## Minimum optical phonon frequency, bulk modulus and Young's modulus in crystals of space group Pmmm

The table lists the minimum optical phonon frequency, bulk modulus and Young's modulus of 14 crystals of space group Pmmm, all calculated with PET-OMAD-S in UPET 0.3.1.

\begin{tabular}{lrrr}
\hline
crystal & min. optical phonon at Γ (cm⁻¹) & bulk modulus (GPa) & Young's modulus (GPa) \\
\hline
In3Ag12Au & 34.4 & 103.3 & 79.84 \\
NbPtSi2 & 47.4 & 199.6 & 165.01 \\
Ti2SiGe & 118.5 & 127.7 & 102.73 \\
Cd8Te7S & -31.0 & 55.5 & 59.14 \\
YVB4 & 245.7 & 192.7 & 350.14 \\
CsPbI2Cl & -39.8 & 16.6 & 12.06 \\
ZrMoO4F2 & -302.5 & 140.7 & 174.42 \\
Hf2TaNbSi4 & -36.6 & 154.3 & 140.56 \\
ZrNb7N8 & -265.6 & 313.0 & 392.72 \\
CsGeI2Cl & -150.8 & 20.8 & 26.90 \\
ZrTeO4F2 & -134.6 & 114.2 & 153.59 \\
Cu3TeC & 57.0 & 100.8 & 77.99 \\
TiTaAl2 & 85.8 & 128.1 & 174.24 \\
ZrVPd2Si4 & 34.4 & 161.4 & 117.28 \\
\hline
\end{tabular}

In this table, the minimum optical phonon frequency and the bulk modulus show no clear relation. If we take the 4 crystals that contain zirconium, their minimum optical phonon frequency averages -167.1 cm⁻¹. The rest average 33.1 cm⁻¹. When the table shows a frequency below zero, it reports an imaginary mode. That mode signals that the structure is not stable as it stands.